**A table of minimum direct gap and effective hole mass for crystals of space group Cc**

The table we put together listed the minimum direct gap and effective hole mass of 13 crystals of space group Cc, all calculated with PBE in GPAW.

| crystal | minimum direct gap (eV) | hole mass (mₑ) |
|---|---|---|
| BaLiB3S6 | 2.901 | 1.82 |
| Hf2SiN4 | 2.417 | 2.08 |
| Ge2CSO | 1.568 | 1.69 |
| AlAgSeS | 1.439 | 0.50 |
| GeSe4C | 1.201 | 1.01 |
| ScInTe3 | 1.194 | 0.78 |
| AlAgTeSe | 1.009 | 0.27 |
| Ga3AsP2 | 1.004 | 0.15 |
| BiSbSe3 | 0.989 | 0.68 |
| LiPSe2 | 0.929 | 0.56 |
| Ga2Te3 | 0.745 | 0.21 |
| In2Se3 | 0.616 | 0.31 |
| GaCuSeS | 0.303 | 0.20 |

- As a tendency rather than a strict rule, the crystals with the larger effective hole masses also had the larger minimum direct gaps.
- In2Se3 and Ga3AsP2 were among the cases that broke the trend. With 0.31 mₑ, In2Se3 had an effective hole mass that was larger than the 0.15 mₑ of Ga3AsP2, and still its minimum direct gap of 0.616 eV was smaller than the 1.004 eV of Ga3AsP2.
- For minimum direct gap, the range ran from 0.303 eV for GaCuSeS up to 2.901 eV for BaLiB3S6.